Listed below are the Grüneisen parameter, heat capacity at 300 K, volume per atom and bulk modulus of 13 crystals that contain silver, as calculated in VASP 6.6.1 with PBEsol.

| crystal | Grüneisen parameter at 300 K | isobaric heat capacity at 300 K (J/(K·mol of atoms)) | volume per atom (Å³) | bulk modulus (GPa) |
|---|---|---|---|---|
| Ag2F (CdI2 type) | 2.558 | 25 | 14.33 | 106 |
| Al3Ag (I4/mmm) | 2.492 | 25 | 16.44 | 92 |
| Al2CuAg (R3m) | 2.313 | 24 | 14.97 | 110 |
| MgAg3 (Cu3Au type) | 2.226 | 25 | 16.98 | 95 |
| AlAg (Pmmn) | 2.213 | 24 | 16.09 | 107 |
| Al3Ag (R-3m) | 2.132 | 24 | 16.26 | 93 |
| Li2MgAg3 (P-3m1) | 1.941 | 24 | 16.03 | 57 |
| Mg4AgAu3Sb4 (P-43m) | 1.862 | 25 | 22.43 | 76 |
| Mg2AgAuSb2 (P-4m2) | 1.842 | 25 | 22.48 | 73 |
| Mg4Ag4BiSb3 (P-43m) | 1.839 | 25 | 22.98 | 65 |
| Mg4Ag4Bi3Sb (P-43m) | 1.829 | 25 | 23.86 | 61 |
| KAgF4 (I4/mcm) | 1.201 | 22 | 16.58 | 26 |
| InAgS2 (I-42d) | 0.351 | 23 | 23.85 | 63 |

The Grüneisen parameter and the bulk modulus tend to increase together: crystals with a larger Grüneisen parameter mostly show a higher bulk modulus. Compared with AlAg, Al3Ag (I4/mmm) has the larger Grüneisen parameter (2.492 against 2.213) and nevertheless the lower bulk modulus (92 GPa against 107 GPa), contrary to the tendency. The same irregularity appears for Li2MgAg3 relative to Mg4Ag4BiSb3. Here Li2MgAg3 has the larger Grüneisen parameter of the two, with 1.941 against 1.839, and yet its bulk modulus is lower, amounting to 57 GPa as against 65 GPa for Mg4Ag4BiSb3. The 4 crystals that contain aluminium have a mean bulk modulus of 100 GPa, against 69 GPa for the remaining crystals.